**Crystals that contain nickel, calculated longitudinal speed of sound, elastic constant C44, transverse speed of sound and maximum atomic spin moment**

The table lists the longitudinal speed of sound, elastic constant C44, transverse speed of sound and maximum atomic spin moment of 9 crystals that contain nickel, calculated with PBEsol in GPAW.

```
crystal,structure,longitudinal speed of sound (km/s),C44 (GPa),transverse speed of sound (km/s),max. spin moment of an atom (μB)
NiPt3,Cu3Au type,4.56,118.48,2.248,0.8
Ni3Au,Cu3Au type,5.08,114.76,2.531,0.6
MnNiSb,half-Heusler,5.08,60.77,2.659,3.5
Ba2NiWO6,Fm-3m,5.60,87.54,3.077,1.6
ScNi3,Cu3Au type,5.96,102.48,3.163,0.2
SrNiO2,P4/mmm,6.21,65.06,3.513,0.4
MnNi3,Cu3Au type,6.27,149.04,3.463,3.0
CoNi,P4/mmm,6.56,167.23,3.618,1.7
AlNi3,Cu3Au type,6.59,147.42,3.532,0.3
```

In general, the longitudinal speed of sound is higher where the transverse speed of sound is higher. SrNiO2 and MnNi3 are one exception. SrNiO2 has the higher transverse speed of sound of the two, 3.513 km/s compared with 3.463 km/s, while its longitudinal speed of sound, 6.21 km/s, is lower than that of MnNi3, 6.27 km/s. CoNi has the highest transverse speed of sound in the table, 3.618 km/s. The lowest value, 2.248 km/s, belongs to NiPt3.